The following table summarizes the entropy at 298 K and mean nearest-neighbour distance of 15 crystals of three elements, as calculated with Quantum ESPRESSO 7.5 at the LDA level. No calculation is involved in the mean atomic mass, which is fixed by the formula of each compound.

| crystal | entropy at 298 K (J/(K·mol of atoms)) | mean atomic mass (u) | mean nearest-neighbour distance (Å) |
|---|---|---|---|
| ZrCO4 (I4_1/amd) | 11.4 | 27.9 | 1.51 |
| AlBP2 (P-4m2) | 16.0 | 24.9 | 2.10 |
| CaCN2 (R-3m) | 17.1 | 20.0 | 1.52 |
| Be2TeS (P-4m2) | 20.6 | 44.4 | 2.20 |
| Be2TeSe (P-4m2) | 23.7 | 56.1 | 2.28 |
| MgCdO2 (P4/mmm) | 23.9 | 42.2 | 2.24 |
| LiAlGe (half-Heusler) | 24.0 | 35.5 | 2.55 |
| BaZrO3 (I4/mcm) | 24.7 | 55.3 | 2.23 |
| BaSr3O4 (Pm-3m) | 30.0 | 58.0 | 2.59 |
| LaSc3As4 (Pm-3m) | 32.6 | 71.7 | 2.79 |
| In2AsP (P-4m2) | 35.1 | 83.9 | 2.55 |
| Sr4TeS3 (Pm-3m) | 37.3 | 71.8 | 3.04 |
| NaAgCl2 (P4/mmm) | 39.6 | 50.4 | 2.69 |
| SrPb3S4 (Pm-3m) | 41.4 | 104.7 | 2.93 |
| Pb4SeS3 (Pm-3m) | 45.7 | 125.5 | 2.95 |

In most cases, the mean nearest-neighbour distance is larger where the entropy at 298 K is higher. A deviation is observed for BaZrO3 compared with Be2TeSe. Its entropy at 298 K is higher (24.7 J/(K·mol of atoms) against 23.7 J/(K·mol of atoms)), but its mean nearest-neighbour distance (2.23 Å) is smaller than that of Be2TeSe (2.28 Å). The 4 crystals that contain sulfur have a mean entropy at 298 K of 36.2 J/(K·mol of atoms), compared with 25.3 J/(K·mol of atoms) for the others.